**Calculated density, formation energy and volume per atom of crystals that contain molybdenum**

This brief covers 11 crystals that contain molybdenum. Their density, formation energy and volume per atom, as listed in the table, were calculated with optB88-vdW in VASP. Mean atomic mass is included as a quantity fixed by the formula, independent of the calculations.

```
crystal,structure,density (g/cm³),formation energy (eV/atom),volume per atom (Å³),mean atomic mass (u)
VMoN2,P312,7.698,-0.93,9.432,44
ZrMoN2,P312,7.972,-1.11,11.205,54
NbMoN2,P6_3/mmc,8.499,-0.88,10.593,54
ZrMo3N4,P-6m2,8.486,-0.71,10.643,54
TaMoN2,P6_3/mmc,12.030,-0.84,10.523,76
WMoN2,P6_3/mmc,12.523,-0.46,10.204,77
CoMo,Pmma,9.976,-0.01,12.890,77
MoGe,P2_13,8.862,-0.05,15.794,84
ZrMo,CsCl type,8.380,0.04,18.544,94
WMoN,I4_1md,13.315,-0.31,12.213,98
RuMo,Pmma,11.036,0.04,14.823,99
```

Of the crystals listed, 7 contain nitrogen. Their mean formation energy is -0.75 eV/atom, while that of the others is 0.00 eV/atom. Crystals with a higher formation energy tend to have a higher mean atomic mass as well. CoMo and WMoN run against this tendency. The formation energy of CoMo is higher (-0.01 eV/atom against -0.31 eV/atom), yet its mean atomic mass is lower (77 u against 98 u).